### Minimum direct gaps for crystals that contain zinc, as calculated

For 13 crystals that contain zinc, the table gives the minimum direct gaps. These are calculated values, obtained with LDA in GPAW. We did not relax the structures with the same method: that step had already been done with PBEsol. Unlike the other columns, the mean atomic mass needs no calculation of this kind, since the formula alone fixes it.

```
crystal	structure	mean atomic mass (u)	minimum direct gap (eV)
Mg3ZnO4	Cmmm	25	3.389
HfZn2GeO6	R3	48	2.900
MgZn2SeS2	Imm2	50	1.857
MgZn2O3	I-4m2	34	1.417
MgZn3O4	I-42m	36	1.322
Zn4Se3S	P3m1	66	1.212
Mg2Zn3PbTe6	P3m1	101	1.111
ZnPbSeS	P3m1	96	1.105
ZnCdSeS	R3m	72	0.924
MgZn2Pb3Te6	P3m1	129	0.859
Zn6Te2SeS3	P3m1	69	0.225
MgZn3Hg2Se6	Cm	91	0.190
MgZnHg2Te4	Pmm2	125	0.146
```

As a rule of thumb, a larger minimum direct gap goes with a lower mean atomic mass in this table, with some exceptions. Mg2Zn3PbTe6 and Zn6Te2SeS3 go against the tendency. Although the minimum direct gap of Mg2Zn3PbTe6 is larger (1.111 eV versus 0.225 eV), its mean atomic mass is higher than that of Zn6Te2SeS3 (101 u versus 69 u). Likewise, HfZn2GeO6 has a larger minimum direct gap than MgZn2O3 (2.900 eV and 1.417 eV), while its mean atomic mass is higher: 48 u for HfZn2GeO6 and 34 u for MgZn2O3. Of the crystals in the table, 4 contain oxygen. Their mean minimum direct gap is 2.257 eV, while that of the others is 0.848 eV.